# The electron affinity, minimum direct gap and ionisation energy of films that contain aluminium as calculated

Here we gather the calculated electron affinity, minimum direct gap and ionisation energy of 11 films that contain aluminium. Every value was obtained with HSE06@PBE using GPAW. Before these calculations, the crystal structures had been relaxed with a different method, namely PBEsol.

```
crystal         crystal structure                     film  electron affinity (eV)  minimum direct gap (eV)  ionisation energy (eV)
Al2SbP(11-20)                P3m1                    4.1 Å                   3.520                    2.494                    5.87
AlIn2P3(010)                   Cc                    6.1 Å                   4.628                    1.470                    5.81
YAlO3(11-20)                 P3m1                    8.3 Å                   1.585                    4.425                    5.93
Al2Ga3As5(010)                 Cm                    4.0 Å                   3.416                    2.509                    5.78
Al5As3P2(100)                Imm2                    5.9 Å                   4.953                    1.139                    5.85
AlAgSe2(110)                I-42d                    8.4 Å                   3.740                    2.801                    6.47
Al3InAs4(010)                  Cm                    6.1 Å                   4.714                    1.007                    5.63
Al3AsP2(11-20)               P3m1                    9.8 Å                   4.442                    1.745                    6.01
LiAlF4(110)                 P-43m                   11.7 Å                   2.718                    8.912                   11.57
Al3GaO6(100)                    –  12 Å, Ga at the surface                   2.973                    5.608                    8.50
Al2In3As5(100)               Imm2                    4.2 Å                   3.477                    2.230                    5.71
```

Crystals with a larger electron affinity tend to have a smaller minimum direct gap, although this is a tendency rather than a strict rule. AlAgSe2(110) and Al2In3As5(100) run against this tendency. AlAgSe2(110) has the larger electron affinity (3.740 eV against 3.477 eV), while its minimum direct gap of 2.801 eV is larger than the 2.230 eV of Al2In3As5(100). Among the crystals in the table, 5 contain arsenic. Their mean minimum direct gap is 1.726 eV, whereas the mean for the others is 4.285 eV.